Density and minimum optical phonon frequency of crystals of space group P3m1

The table lists 12 crystals of space group P3m1 with their density and minimum optical phonon frequency. We calculate all values with PET-OMAD-S in UPET.

```
crystal	density (g/cm³)	min. optical phonon at Γ (cm⁻¹)
Zr3Nb3C4	7.0	-42.3
ZnCd3Hg2Se5S	6.3	17.2
YGa3In2N6	6.1	28.9
In3B3AsN5	6.0	-62.0
GaBSbAs	5.9	29.3
Ge3Sn	5.5	31.2
YGaBN3	5.1	-229.6
Si4Ge3Sn2C3	4.8	46.8
ZrSi3Ge2C2	4.8	-80.5
ZrSi3Ge4	4.2	-37.3
ZrSi5Ge3C3	4.2	-33.3
Mg2AsI	3.3	44.0
```

We find no clear link between the density and the minimum optical phonon frequency in these crystals. The mean minimum optical phonon frequency is -87.6 cm⁻¹ for the 3 crystals that contain nitrogen and -2.8 cm⁻¹ for all others. The minimum optical phonon frequency of Si4Ge3Sn2C3 is 46.8 cm⁻¹. This is the highest value here. The lowest value belongs to YGaBN3, at -229.6 cm⁻¹.

In this table, a negative frequency marks an imaginary phonon mode. Such a mode means the structure is not stable in this form. Calculations like these leave open whether each crystal can actually be made. A few may exist only on paper.